# Change in volume per atom and distance to the site's neighbours of point defects in crystals that contain selenium

The table holds 10 point defects in crystals that contain selenium with their change in volume per atom and distance to the site's neighbours, all calculated with MACE-MPA-0 using MACE 0.3.16.

| crystal | crystal structure | defect | change in volume (%) | mean distance to neighbours (Å) |
|---|---|---|---|---|
| BaSc2Se4O12 | P-1 | Fe-doped, cell of 38 atoms | -0.891 | 1.8442 |
| Ga2CdSe4 | I-4 | 25% Si, −0.5% biaxial strain in the (001) plane | -1.283 | 2.3338 |
| Co3Cu3Se2S4 | P3m1 | Zn-doped, cell of 36 atoms | 0.921 | 2.4287 |
| Cu2GeSe3 | Imm2 | Cl-doped, cell of 30 atoms | 0.860 | 2.5205 |
| CoSe2 | Pa-3 | 12.5% Cl | 0.044 | 2.5531 |
| RuTeSe | Pmn2_1 | As-doped, cell of 24 atoms | -0.341 | 2.5747 |
| ZnCu2SiSe4 | Pmn2_1 | 12.5% Cd | 0.749 | 2.6750 |
| SrGa2Te2Se2 | Cccm | Sb-doped, cell of 28 atoms | 1.221 | 2.6823 |
| ZnCd5Se3S3 | P3m1 | Sb-doped, cell of 36 atoms | 1.859 | 2.7744 |
| Sc2Ge2Te4Se | Cm | Pb-doped, cell of 36 atoms | 2.588 | 3.1577 |

As a rough rule, a larger distance to the site's neighbours comes with a larger change in volume per atom in these crystals. I note As-doped RuTeSe as an exception. Against Zn-doped Co3Cu3Se2S4, it has the larger distance to the site's neighbours (2.5747 Å against 2.4287 Å), while its change in volume per atom is smaller (-0.341 % against 0.921 %).